The table below lists the minimum optical phonon frequency, maximum zone-centre phonon frequency without LO shift and longitudinal speed of sound of 15 crystals of space group C2/m that contain nitrogen, all of which were calculated with PET-OMat-S in UPET.

| crystal | min. optical phonon at Γ (cm⁻¹) | max. phonon at Γ, no LO shift (cm⁻¹) | longitudinal speed of sound (km/s) |
|---|---|---|---|
| Zr3CN2 | 151 | 573.8 | 7.894 |
| Sc5AlN6 | 159 | 680.7 | 9.647 |
| Zr2HfVN4 | −83 | 596.0 | 6.892 |
| Hf2SiN3 | −282 | 665.2 | 6.200 |
| Zr4Hf3N7 | 92 | 506.7 | 6.494 |
| ZrTi2N3 | 143 | 619.0 | 8.415 |
| ScAlGa6N8 | 103 | 635.4 | 7.752 |
| TaMo3N2 | 80 | 638.9 | 6.137 |
| Sc4AlN5 | 185 | 646.7 | 9.658 |
| Zr5SnN6 | 87 | 461.1 | 6.563 |
| Sc4In3N7 | 110 | 586.5 | 7.327 |
| HfTiN2 | 118 | 598.1 | 6.716 |
| Hf6CN5 | 104 | 616.6 | 5.762 |
| Ti5VN6 | 92 | 601.8 | 9.314 |
| Zr5HfN6 | 109 | 490.6 | 7.059 |

Looking across the table, the longitudinal speed of sound and the minimum optical phonon frequency mostly move together, so that a higher longitudinal speed of sound usually comes with a higher minimum optical phonon frequency. This tendency does not hold everywhere. Zr2HfVN4 has a higher longitudinal speed of sound than Hf6CN5 (6.892 km/s against 5.762 km/s), yet its minimum optical phonon frequency of −83 cm⁻¹ is lower than the 104 cm⁻¹ of Hf6CN5. Although the longitudinal speed of sound of Hf2SiN3 (6.200 km/s) is very close to that of TaMo3N2 (6.137 km/s), the two differ clearly in minimum optical phonon frequency, with −282 cm⁻¹ against 80 cm⁻¹. Taking the mean longitudinal speed of sound separately, we obtain 9.019 km/s for the 3 crystals that contain aluminium and 7.064 km/s for all others. This table reports the computed phonon frequencies, with imaginary frequencies given as negative numbers. Any such value indicates that the structure is not stable in its present form.